The following entries cover 12 crystals that contain aluminium. Their mean nearest-neighbour distance and density are calculated values, obtained with PBEsol in VASP. The mean atomic mass is not a calculated result but follows directly from the formula.

```
crystal	mean nearest-neighbour distance (Å)	density (g/cm³)	mean atomic mass (u)
AlGaTe3 (Cm)	2.670	5.644	95.90
Ta2AlGa (Pmmm)	2.793	11.747	114.65
Al2GaSb2As (P3m1)	2.563	4.507	73.69
Zr4AlGaC2 (P-6m2)	2.460	5.989	60.70
Al4CuAg (P4/mmm)	2.518	4.459	46.56
BaAl2SnO6 (I-42m)	2.023	6.149	40.60
AlRu3Si2 (P-3m1)	2.506	8.572	64.39
Al3Ru2 (P6_3/mmc)	2.438	6.139	56.62
AlGaIn3AsP4 (Cm)	2.428	4.488	64.00
Al2Ga2In2Sb5As (Pm)	2.626	5.157	92.23
Al2Ga3P5 (Cm)	2.357	3.430	41.80
EuAl3Ru2 (P6/mmm)	2.647	6.973	72.51
```

A higher mean atomic mass generally goes with a larger mean nearest-neighbour distance in this table, with some exceptions. One exception is AlGaIn3AsP4: its mean atomic mass of 64.00 u is higher than the 46.56 u of Al4CuAg, but its mean nearest-neighbour distance, 2.428 Å, is smaller than that of Al4CuAg, 2.518 Å. No crystal in the table exceeds the mean nearest-neighbour distance of Ta2AlGa, which is 2.793 Å, and none falls below that of BaAl2SnO6, which is 2.023 Å.